# Crystals of four elements compared by elastic constant C44, elastic constant C11, elastic constant C13 and bulk modulus

For 11 crystals of four elements we computed the elastic constant C44, elastic constant C11, elastic constant C13 and bulk modulus at the PET-OMAD-S level in UPET 0.3.1. The results are given in the following table.

| crystal | C44 (GPa) | C11 (GPa) | C13 (GPa) | bulk modulus (GPa) |
|---|---|---|---|---|
| Cs2InAuBr6 (P4/mmm) | 8.86 | 61.4 | 17.68 | 30.1 |
| Ca2Mg4Bi3Sb (P3m1) | 26.54 | 73.0 | 19.90 | 37.3 |
| Al2In6AsP7 (P3m1) | 27.38 | 109.9 | 38.07 | 65.9 |
| SrHf2W2S6 (P4/mmm) | 43.47 | 272.5 | 51.44 | 102.0 |
| Al2GaAs2P (I-4m2) | 50.03 | 130.3 | 53.98 | 71.0 |
| Ti4HgPbC2 (P-6m2) | 58.89 | 256.7 | 65.54 | 128.1 |
| ZrHf2C2N (I4mm) | 133.67 | 444.6 | 86.75 | 234.2 |
| ZrHfWC3 (P3m1) | 205.81 | 488.3 | 169.82 | 266.1 |
| Ti2VC2N (P-3m1) | 208.26 | 503.9 | 173.65 | 276.4 |
| Hf2NbMoN4 (P-6m2) | 126.09 | 452.0 | 188.48 | 274.9 |
| ZrMo3C2N2 (P-3m1) | 184.64 | 455.0 | 209.90 | 296.6 |

On the whole, the bulk modulus goes up with the elastic constant C13: where the elastic constant C13 is higher, the bulk modulus is mostly higher too. One exception is Al2GaAs2P compared with SrHf2W2S6: Al2GaAs2P has the higher elastic constant C13 of the two (53.98 GPa against 51.44 GPa), yet its bulk modulus is lower (71.0 GPa against 102.0 GPa). Of all the crystals listed, ZrMo3C2N2 has the highest bulk modulus at 296.6 GPa, while Cs2InAuBr6 has the lowest at 30.1 GPa.